**Maximum atomic spin moment and gap between filled and empty levels in point defects in crystals that contain hydrogen**

For 9 point defects in crystals that contain hydrogen, we calculated the maximum atomic spin moment and gap between filled and empty levels with HSE06, using VASP. The results are collected in the table that follows. The atomic positions and cell shapes come from an earlier relaxation with PBEsol, a different method from the one used for the values themselves.

```
crystal   crystal structure                        defect  max. spin moment of an atom (μB)  gap between filled and empty levels (eV)
BaLiH3     cubic perovskite   H vacancy, cell of 39 atoms                             0.028                                      0.76
NaLi2H3               P-3m1    Ca-doped, cell of 54 atoms                             0.188                                      0.00
K3ZnH5               I4/mcm  Zn vacancy, cell of 35 atoms                             0.029                                      1.20
Li4PH                  C2/c   H vacancy, cell of 23 atoms                             0.037                                      0.52
CsKMnH6               F-43m  Cs vacancy, cell of 35 atoms                             3.215                                      0.00
LiHC2O2                 P-1     N-doped, cell of 36 atoms                             0.296                                      2.03
NaHO                 P2_1/m   H vacancy, cell of 23 atoms                             0.730                                      2.76
MnHO2                P2_1/c                        25% Zn                             3.878                                      0.32
Ba2H3NO6              P-62m     K-doped, cell of 24 atoms                             0.138                                      0.18
```

- The maximum atomic spin moment ranges from 0.028 μB for the H vacancy in BaLiH3 up to 3.878 μB for MnHO2 with 25% Zn.
- Knowing the gap between filled and empty levels of a crystal here tells us little about its maximum atomic spin moment.
- On average, the maximum atomic spin moment is 0.137 μB for the 4 crystals that contain lithium and 1.598 μB for the remaining ones.